**Table of surface energy and mean nearest-neighbour distance for films with (10-10) faces**

This table gathers calculated surface energy and mean nearest-neighbour distance for 8 films with (10-10) faces. The calculations were done in the unnamed code with HSE06.

```
crystal            crystal structure    film  surface energy (J/m²)  mean nearest-neighbour distance (Å)
CsIBr2(10-10)                   R-3m  14.8 Å                  0.071                               2.9610
In2S3(10-10)                    R-3c   3.8 Å                  0.133                               2.4658
Mg3N2(10-10)                P6_3/mmc  12.0 Å                  1.387                               2.0443
SrNiO3(10-10)                 P6_3mc   4.6 Å                  0.659                               1.9822
K2Ge2Pb2O7(10-10)                P-3  10.0 Å                  0.603                               1.9506
AlAgO2(10-10)               P6_3/mmc  12.5 Å                  0.824                               1.9398
ZrGe2O6(10-10)                 P-31m  12.7 Å                  1.568                               1.8563
AlCuO2(10-10)               P6_3/mmc   9.9 Å                  0.959                               1.8514
```

The mean nearest-neighbour distance and the surface energy mostly move in opposite directions here. The tendency does not hold everywhere. Compare Mg3N2(10-10) and K2Ge2Pb2O7(10-10): the mean nearest-neighbour distance is 2.0443 Å for Mg3N2(10-10) and 1.9506 Å for K2Ge2Pb2O7(10-10), while the surface energy is 1.387 J/m² for Mg3N2(10-10) and 0.603 J/m² for K2Ge2Pb2O7(10-10), so the surface energy of Mg3N2(10-10) is higher.

CsIBr2(10-10) has the largest mean nearest-neighbour distance here, 2.9610 Å, while AlCuO2(10-10) has the smallest mean nearest-neighbour distance, 1.8514 Å. Compare ZrGe2O6(10-10) and AlCuO2(10-10). Their mean nearest-neighbour distances are close, at 1.8563 Å and 1.8514 Å, while the surface energy is 1.568 J/m² for ZrGe2O6(10-10) and 0.959 J/m² for AlCuO2(10-10).